The change in volume per atom and substitution energy of point defects in crystals that contain nitrogen compared

In the table that follows, each of 14 point defects in crystals that contain nitrogen is listed with its change in volume per atom and substitution energy, as calculated in UPET 0.3.1 with PET-MAD-S 1.6.

```
crystal    crystal structure                      defect  change in volume (%)  substitution energy (eV)
Al4PN3                  P3m1   S-doped, cell of 32 atoms                 0.087                     −1.39
TaW2MoN4               P-3m1  Nb-doped, cell of 32 atoms                 0.123                     −0.40
NbMoN2                  P3m1  Ta-doped, cell of 32 atoms                 0.057                      0.11
TiMoN2              P6_3/mmc   W-doped, cell of 32 atoms                −0.107                      0.30
VMo3N4                 P-3m1  Nb-doped, cell of 32 atoms                 1.477                      0.42
ScAl2InN4                R3m  Ge-doped, cell of 32 atoms                −1.624                      0.61
AlGa3PN3                P3m1  In-doped, cell of 32 atoms                 2.133                      0.72
Ga2AsN                   R3m   C-doped, cell of 28 atoms                −0.328                      1.15
Ti2CN                 P4/mmm   V-doped, cell of 32 atoms                −0.717                      1.21
AlGaIn2N4                I-4  As-doped, cell of 32 atoms                −1.882                      2.26
Ti2Nb2CN3             I4/mmm   W-doped, cell of 32 atoms                −0.752                      2.27
HfTiNbN3                Imm2  As-doped, cell of 30 atoms                 4.531                      4.45
YAl4GaN6                  Cm  Pb-doped, cell of 24 atoms                 4.432                      4.92
Hf4CN3                 Pm-3m  Sn-doped, cell of 32 atoms                 1.338                      5.62
```

Of all the crystals in the table, Sn-doped Hf4CN3 has the highest substitution energy, 5.62 eV, and S-doped Al4PN3 the lowest, −1.39 eV. The substitution energy does not follow the change in volume per atom in any obvious way here. The 4 crystals that contain molybdenum have a mean substitution energy of 0.11 eV, while the others average 2.18 eV.

The defect energies are for neutral defects, with atoms exchanged with the pure elements.